For 20 crystals of four elements, the elastic constant C11, elastic constant C12 and Young's modulus were calculated with rVV10 using the unnamed plane-wave code. The values are given below.

| crystal | C11 (GPa) | C12 (GPa) | Young's modulus (GPa) |
|---|---|---|---|
| Pt4Se3SO4 (P3m1) | 218 | 74.1 | 111.5 |
| CaAlSiH (P3m1) | 145 | 47.2 | 92.8 |
| W3MoSe2S6 (P3m1) | 209 | 49.2 | 91.0 |
| WMoSe2S2 (P-6m2) | 193 | 46.7 | 86.4 |
| VW3Se2S6 (P3m1) | 200 | 50.1 | 85.1 |
| NbReMo2S8 (P-6m2) | 151 | 67.9 | 67.5 |
| PbAs2Te2Se2 (R-3m) | 87 | 21.7 | 59.9 |
| PbAs2Te2S2 (R-3m) | 92 | 23.7 | 58.8 |
| Bi5PTe3Se3 (P3m1) | 79 | 23.5 | 56.1 |
| ZrTiSe2S2 (P3m1) | 111 | 26.0 | 55.9 |
| Bi5AsTe3Se3 (P3m1) | 78 | 23.0 | 54.8 |
| GeBi3SbTe7 (P3m1) | 72 | 18.1 | 54.7 |
| SnSb2Te2Se2 (R3m) | 75 | 22.0 | 51.7 |
| GeBi2Te2S2 (R3m) | 68 | 29.2 | 45.7 |
| InGe2BiS5 (P3m1) | 78 | 49.4 | 41.0 |
| GaInSeS (P-6m2) | 77 | 24.0 | 40.8 |
| In2GeBi2Te7 (P-3m1) | 62 | 26.6 | 36.6 |
| ZrWTe2S2 (P-6m2) | 80 | 70.5 | 29.8 |
| Zr4Te3Se3S2 (P3m1) | 80 | 44.6 | 27.6 |
| ZnPbTeSe (R3m) | 54 | 22.7 | 25.6 |

Of all entries, Pt4Se3SO4 has the highest elastic constant C11, at 218 GPa, while ZnPbTeSe has the lowest elastic constant C11, at 54 GPa. Where a crystal has a higher Young's modulus than another, its elastic constant C11 is in most cases higher as well. An exception is found for GeBi3SbTe7 and Zr4Te3Se3S2: GeBi3SbTe7 has the higher Young's modulus of the two (54.7 GPa against 27.6 GPa), yet its elastic constant C11 is lower (72 GPa against 80 GPa). A mean elastic constant C11 of 184 GPa is obtained for the 3 crystals that contain molybdenum, compared with 97 GPa for the others.